# Calculated density, band gap and maximum zone-centre phonon frequency without LO shift of crystals of space group F-43m that contain tin

The following values are calculated, not measured: density, band gap and maximum zone-centre phonon frequency without LO shift for 9 crystals of space group F-43m that contain tin, obtained with PBE in Quantum ESPRESSO.

```
crystal	density (g/cm³)	band gap (eV)	max. phonon at Γ, no LO shift (cm⁻¹)
Ni2AgSn	9.42	0.0	184.0
Li2AgSn	5.56	0.0	320.8
HfSnO4	3.31	3.7	936.5
CsRbSnBr6	3.94	1.3	196.0
CsRbSnCl6	3.08	2.5	282.2
BaSnSO6	5.60	0.0	677.7
SnSiO4	2.56	2.8	1064.6
KAgSnF6	3.60	1.7	519.7
Sc2AgSn	6.00	0.0	173.1
```

On the whole, the band gap runs against the density: where the density is higher, the band gap is usually smaller. Compare HfSnO4 with CsRbSnCl6. The density is 3.31 g/cm³ for HfSnO4 and 3.08 g/cm³ for CsRbSnCl6, so it is higher for HfSnO4, yet the band gap of HfSnO4, 3.7 eV, is larger than the 2.5 eV of CsRbSnCl6.

The highest density in the table belongs to Ni2AgSn (9.42 g/cm³), and the lowest to SnSiO4 (2.56 g/cm³). Of the crystals listed, 4 contain silver. Their mean density is 6.14 g/cm³, while the others have a mean of 3.70 g/cm³.